# A worked example: mean nearest-neighbour distance and band gap in crystals that contain caesium

Here we look at 15 crystals that contain caesium. For each one, the mean nearest-neighbour distance and band gap were computed with PBEsol, using GPAW 26.7.0, and the results are collected in the table.

```
crystal,mean nearest-neighbour distance (Å),band gap (eV)
Cs2HfCl6 (Fm-3m),2.7126,4.1
CsRbInCuCl6 (F-43m),2.6970,0.0
CsRbPt3S4 (Fmm2),2.6246,1.4
Cs3AuGe4 (Pmmn),2.9494,0.9
CsRbSnI6 (I-4m2),3.1345,0.0
CsW2O6 (Fd-3m),2.0750,0.0
Cs2AgBiCl6 (Fm-3m),2.8712,1.5
CsHgSb (P6_3/mmc),3.2076,0.0
Cs2LiGaI6 (P4/mmm),3.0317,0.0
Cs2O (Pnnm),2.7958,1.0
Cs4Si3Se3 (Fmm2),2.8487,0.0
CsRbPt3S4 (Cmmm),2.6283,1.4
Cs2SnPbI5Br (Pmmm),3.2829,0.6
CsKBi2O6 (Fm-3m),2.3082,0.0
CsBiTe2 (R-3m),3.2975,1.0
```

Plotting band gap against mean nearest-neighbour distance for these crystals would give no clear trend. Compare Cs2HfCl6 and CsRbInCuCl6. Their mean nearest-neighbour distance is almost identical (2.7126 Å and 2.6970 Å), while their band gap differs clearly (4.1 eV and 0.0 eV). Of all the crystals listed, CsBiTe2 has the largest mean nearest-neighbour distance and CsW2O6 the smallest mean nearest-neighbour distance, with 3.2975 Å and 2.0750 Å.

Keep in mind that PBEsol tends to give band gaps that are smaller than measured values.